A survey of crystals of space group P4/nmm: computed minimum optical phonon frequency, refractive index and static permittivity

Calculations with VASP at the PBE+D3(BJ) level supply the minimum optical phonon frequency, refractive index and static permittivity of the 9 crystals of space group P4/nmm assembled in the table.

| crystal | min. optical phonon at Γ (cm⁻¹) | long-wavelength refractive index | static relative permittivity |
|---|---|---|---|
| BiIO | 52 | 2.8 | 44.04 |
| LuIO | 53 | 2.2 | 14.56 |
| YIO | 55 | 2.2 | 13.04 |
| BiBrO | 64 | 2.6 | 40.13 |
| LaIO | 65 | 2.2 | 13.14 |
| SrHI | 67 | 2.1 | 9.03 |
| SrHBr | 87 | 2.0 | 9.31 |
| SrHCl | 100 | 1.9 | 8.76 |
| LiHO | 289 | 1.5 | 7.11 |

The highest minimum optical phonon frequency in the set belongs to LiHO (289 cm⁻¹), and the lowest to BiIO (52 cm⁻¹). The data suggest that the refractive index is generally lower in crystals whose minimum optical phonon frequency is higher. A counterexample is provided by BiBrO, whose minimum optical phonon frequency is higher than that of LuIO (64 cm⁻¹ against 53 cm⁻¹) while its refractive index is higher (2.6 against 2.2).